In this round I calculated elastic constant C12 and density for 9 crystals of two elements using GPAW 26.7.0 with PBEsol, and I list the values here.

| crystal | C12 (GPa) | density (g/cm³) |
|---|---|---|
| MgTe3 (P-42_1m) | 38.4 | 5.190 |
| NiO (rock salt) | 151.5 | 7.108 |
| NiPt (P4/mmm) | 161.4 | 16.502 |
| TaRe2 (I4/mmm) | 246.2 | 19.702 |
| NaZn2 (P6/mmm) | 22.4 | 4.749 |
| LaAg3 (Fm-3m) | 74.6 | 8.801 |
| MoB2 (P6/mmm) | 140.3 | 7.546 |
| Au2O (Pn-3m) | 114.3 | 12.854 |
| YGa3 (Cu3Au type) | 47.7 | 6.639 |

Among these results, NaZn2 has the lowest density (4.749 g/cm³) and TaRe2 the highest density (19.702 g/cm³). Broadly, a crystal with a higher elastic constant C12 also has a higher density in these results. I note an exception in NiO compared with LaAg3: its elastic constant C12 is higher (151.5 GPa versus 74.6 GPa), while its density is lower (7.108 g/cm³ versus 8.801 g/cm³).